Calculations with MACE-MPA-0 in MACE were carried out for 9 crystals of space group Cmc2_1, and the resulting mean nearest-neighbour distance and density are collected in the table. The column with the mean atomic mass is derived from the formula, not from the calculated results.

| crystal | mean nearest-neighbour distance (Å) | mean atomic mass (u) | density (g/cm³) |
|---|---|---|---|
| Cs2Te3 | 3.24 | 130 | 4.35 |
| LaTaSe4 | 2.63 | 106 | 6.54 |
| Ag2GeS3 | 2.34 | 64 | 4.59 |
| BaZnF4 | 2.15 | 46 | 4.83 |
| K3SbS4 | 2.69 | 46 | 2.44 |
| Sc2HfO5 | 2.05 | 44 | 5.27 |
| Sc2ZrO5 | 2.06 | 33 | 3.88 |
| Sc2TiO5 | 1.97 | 27 | 3.52 |
| AlB2N3 | 1.61 | 15 | 3.41 |

Mean nearest-neighbour distance and mean atomic mass follow each other loosely: the crystals with a larger mean nearest-neighbour distance are mostly those with a higher mean atomic mass. A counterexample is given by K3SbS4 and Ag2GeS3. Although K3SbS4 has the larger mean nearest-neighbour distance (2.69 Å against 2.34 Å), a lower mean atomic mass is obtained for it (46 u against 64 u). Replacing one element by heavier members of the same group does not shift the mean nearest-neighbour distance in one direction all the way, as shown by Sc2TiO5 1.97 Å, Sc2ZrO5 2.06 Å, Sc2HfO5 2.05 Å.